**Density of states near the Fermi level and lattice parameter c: crystals of space group Pmmm that contain silver**

This table holds calculated density of states near the Fermi level and lattice parameter c for 8 crystals of space group Pmmm that contain silver. The method is AM05, and the program is VASP.

```
crystal,DOS within 0.2 eV of the Fermi level (states/eV per atom),c (Å)
AlAgPtRh,0.8,4.0249
InCuAgRu,0.7,4.1509
InNiCuAg,0.4,4.1421
InCuAgPt,0.4,4.0871
AlCuAgPt,0.4,4.0835
AlNiAgPt,0.3,3.9699
InCuAgIr,0.3,4.1092
InCuAgRh,0.2,4.1541
```

No clear link between the lattice parameter c and the density of states near the Fermi level shows up in these rows. The lattice parameter c ranges from 3.9699 Å for AlNiAgPt up to 4.1541 Å for InCuAgRh. InCuAgRu and InCuAgRh have nearly the same lattice parameter c, 4.1509 Å and 4.1541 Å, but clearly different densities of states near the Fermi level: 0.7 states/eV per atom against 0.2 states/eV per atom. Of the crystals here, 5 contain indium. The lattice parameter c averages 4.1287 Å among them and 4.0261 Å among the rest. These results say nothing about whether every crystal here can actually be made. Some exist only on paper.